Calculated work function and density of states near the Fermi level for films that contain silicon

For 10 films that contain silicon, the work function and density of states near the Fermi level were computed at the PW91 level in VASP and are listed here. The structures used here had been relaxed beforehand with PBEsol.

```
crystal        crystal structure                    film  work function (eV)  DOS within 0.2 eV of the Fermi level (states/eV per atom)
TiNi2Si3(001)                  –  8 Å, Ti at the surface                 3.8                                                      0.783
HfTiSi2(100)              Pmn2_1                   5.5 Å                 4.0                                                      0.531
NbSi2(0001)               P6_222                   8.8 Å                 4.0                                                      0.770
HfNi2Si2(100)             I4/mmm                   3.7 Å                 4.5                                                      0.628
WSi2(001)                 I4/mmm                  11.7 Å                 4.5                                                      0.500
ZrCo2Si2(100)             I4/mmm                   7.4 Å                 4.5                                                      0.999
NiSi2(111)              fluorite                  15.6 Å                 4.6                                                      0.323
TiTaSi4(010)                Amm2                   3.5 Å                 4.7                                                      0.974
PdPtSiGe(100)             Pmn2_1                   3.6 Å                 4.8                                                      0.558
CoSi2(111)              fluorite                   9.2 Å                 5.2                                                      0.652
```

The largest work function in the table was found for CoSi2(111), at 5.2 eV. The smallest work function was that of TiNi2Si3(001), at 3.8 eV. Sorting the crystals by density of states near the Fermi level did not bring the work function into any clear order.